Band gap, mean nearest-neighbour distance and surface energy for a set of films with (010) faces

Each of the 8 films with (010) faces in the table was calculated with r2SCAN+D3(BJ) using the unnamed code, and the columns give their band gap, mean nearest-neighbour distance and surface energy.

| crystal | crystal structure | film | band gap (eV) | mean nearest-neighbour distance (Å) | surface energy (J/m²) |
|---|---|---|---|---|---|
| TiSi2(010) | Fddd | 10.2 Å | 0.000 | 2.49 | 2.42 |
| Nb2As3P(010) | Cm | 5.0 Å | 0.000 | 2.49 | 2.01 |
| HfTaNbC3(010) | Imm2 | 9.0 Å | 0.000 | 2.17 | 2.01 |
| ZnP2(010) | Pna2_1 | 7.6 Å | 0.000 | 2.23 | 1.37 |
| ScTaO4(010) | P2/c | 17.0 Å | 4.562 | 1.93 | 1.25 |
| Nb2O5(010) | Pmmn | 6.4 Å | 2.324 | 1.86 | 0.95 |
| BaSe2(010) | C2/c | 9.6 Å | 1.194 | 2.68 | 0.69 |
| SrAgBiSe3(010) | P2_1/m | 8.4 Å | 1.634 | 2.72 | 0.65 |

The band gap and the surface energy run roughly against each other: a larger band gap usually comes with a lower surface energy. ScTaO4(010) and BaSe2(010) show that the rule can fail. The band gap is larger for ScTaO4(010) (4.562 eV) than for BaSe2(010) (1.194 eV), whereas the surface energy is higher for ScTaO4(010) (1.25 J/m²) than for BaSe2(010) (0.69 J/m²).